Calculated electron affinity, ionisation energy and minimum direct gap of films that contain sulfur

The table lists the electron affinity, ionisation energy and minimum direct gap of 7 films that contain sulfur, calculated with WC in SIESTA.

| crystal | crystal structure | film | electron affinity (eV) | ionisation energy (eV) | minimum direct gap (eV) |
|---|---|---|---|---|---|
| Mg2Zn2SeS3(11-20) | P3m1 | 7.9 Å | 3.26 | 6.118 | 2.863 |
| CuInS2(110) | I-42d | 5.9 Å | 4.27 | 5.281 | 1.049 |
| RbNaS(111) | – | 9 Å, Na at the surface | 2.05 | 3.739 | 1.940 |
| Ge4SnTe4S(11-20) | R3m | 6.3 Å | 4.25 | 4.781 | 0.631 |
| CdZnS2(11-20) | P3m1 | 7.9 Å | 3.74 | 6.120 | 2.380 |
| SnPbSeS(11-20) | R3m | 10.5 Å | 3.87 | 4.291 | 0.742 |
| CdS(110) | zinc blende | 4.1 Å | 3.58 | 5.912 | 2.332 |

Of all entries, CdZnS2(11-20) has the highest ionisation energy, at 6.120 eV, and RbNaS(111) the lowest, at 3.739 eV. Crystals with a higher ionisation energy mostly have a larger minimum direct gap as well. Compare Ge4SnTe4S(11-20) with RbNaS(111): ionisation energy 4.781 eV against 3.739 eV, minimum direct gap 0.631 eV against 1.940 eV. The ionisation energy of Ge4SnTe4S(11-20) is higher, yet its minimum direct gap is smaller.